### Band gap, ionisation energy and electron affinity results for films that contain hafnium

For 6 films that contain hafnium, the band gap, ionisation energy and electron affinity were calculated at the LAK level in VASP. The results are tabulated below. All calculations used structures previously relaxed at the PBE level.

| crystal | crystal structure | film | band gap (eV) | ionisation energy (eV) | electron affinity (eV) |
|---|---|---|---|---|---|
| Zr3Hf2O10(100) | – | 9 Å, Hf at the surface | 3.59 | 5.5 | 1.927 |
| ZrHfO4(010) | P2_1/m | 5.4 Å | 3.43 | 5.9 | 2.441 |
| MgHfN2(110) | I-42d | 8.6 Å | 1.43 | 4.2 | 2.738 |
| MgHf2O5(010) | Cmcm | 10.3 Å | 3.86 | 7.6 | 3.692 |
| HfSiTe4(110) | Cmc2_1 | 7.6 Å | 0.59 | 4.8 | 4.219 |
| HfTiO4(100) | P-42_1m | 9.5 Å | 3.46 | 8.0 | 4.591 |

The band gap was largest for MgHf2O5(010) (3.86 eV) and smallest for HfSiTe4(110) (0.59 eV). In most cases, the crystals with the higher ionisation energy also showed the larger band gap. The trend did not hold for ZrHfO4(010) compared with Zr3Hf2O10(100). Although ZrHfO4(010) had the higher ionisation energy (5.9 eV versus 5.5 eV), its band gap (3.43 eV) was smaller than that of Zr3Hf2O10(100) (3.59 eV).